This table gives the density of states near the Fermi level, volume per atom and density of 9 crystals with the bcc structure. All values were calculated with revTPSS using VASP.

```
crystal	DOS within 0.2 eV of the Fermi level (states/eV per atom)	volume per atom (Å³)	density (g/cm³)
Na	0.461	35.957	1.1
Mo	0.602	15.559	10.2
Fe	0.909	10.950	8.5
Ta	1.292	17.773	16.9
Ba	1.341	61.504	3.7
Nb	1.478	17.973	8.6
Zr	1.749	22.258	6.8
Ti	2.159	16.562	4.8
Ir	2.407	14.559	21.9
```

Crystals with a higher density tend to have a smaller volume per atom, although the trend is not without exceptions. The tendency does not hold for Ta and Fe. The density of Ta is higher (16.9 g/cm³, against 8.5 g/cm³ for Fe). Its volume per atom is larger (17.773 Å³, against 10.950 Å³). Density is the mean atomic mass divided by the volume per atom. For Ta the mean atomic mass is 180.95 u and for Fe it is 55.84 u, so Ta ends up denser even though each of its atoms takes up more room. In this set, the volume per atom is largest for Ba and smallest for Fe.